Table of crystals that contain silicon: minimum direct gaps

Calculated minimum direct gaps are given for 11 crystals that contain silicon. The calculations were done with PBEsol+D3 in SIESTA 5.4.2. A separate method, PBE, was used earlier to relax the structures. No calculation gives the mean atomic mass. It is read from the formula.

```
crystal          structure  minimum direct gap (eV)  mean atomic mass (u)
K4Na4SiGe3As8           C2                    0.749                 54.69
Cd2SiO4               Pbam                    0.774                 45.27
Si3GeSn2N8              C2                    1.849                 36.17
Zn4SiGeO8              I-4                    2.306                 35.02
Si3Ge3N8                R3                    2.931                 29.59
Si3Ge2O10               C2                    4.567                 25.97
SiC            zinc blende                    4.437                 20.05
Si3N4                I-43d                    3.980                 20.04
Si3N4                 P31c                    4.491                 20.04
Si3N4               P6_3/m                    4.170                 20.04
SiO2            P2_12_12_1                    6.065                 20.03
```

At the top of the range in minimum direct gap stands SiO2, with 6.065 eV. At the bottom stands K4Na4SiGe3As8, with 0.749 eV. The mean atomic mass and the minimum direct gap tend to move in opposite directions. A higher mean atomic mass is mostly found with a smaller minimum direct gap. Against this tendency, the minimum direct gap of Si3Ge2O10 (4.567 eV) is larger than that of Si3N4 (I-43d) (3.980 eV), although Si3Ge2O10 has a higher mean atomic mass (25.97 u against 20.04 u). A mean minimum direct gap of 2.480 eV is obtained for the 5 crystals that contain germanium. The remaining crystals give 3.986 eV.